## A look at the minimum direct gaps of crystals of two elements

Using ABINIT and G0W0@PBE, I worked out the minimum direct gaps of 10 crystals of two elements. The results are gathered in the table. The atomic positions and cells had been relaxed with PBEsol before I ran these calculations. The mean atomic mass is not a result of the calculations. I read it off the formula.

```
crystal     structure  mean atomic mass (u)  minimum direct gap (eV)
CaF2           Pmc2_1                  26.0                    10.68
SrF2         fluorite                  41.9                    10.37
CsI         CsCl type                 129.9                     5.90
ZrO2         P4_2/mnm                  41.1                     5.10
MgTe        NiAs type                  76.0                     2.94
SiC3            P-4m2                  16.0                     2.74
GaP       zinc blende                  50.3                     2.67
CsAu        CsCl type                 164.9                     2.51
Mg2Si    antifluorite                  25.6                     2.39
AgI       zinc blende                 117.4                     2.36
```

The minimum direct gap tells me little about the mean atomic mass here. The two do not seem to be related in any clear way. Of all the crystals in the table, CaF2 has the largest minimum direct gap, 10.68 eV. The smallest minimum direct gap, 2.36 eV, belongs to AgI. The minimum direct gap barely separates Mg2Si (2.39 eV) from AgI (2.36 eV). The mean atomic mass does, at 25.6 u against 117.4 u.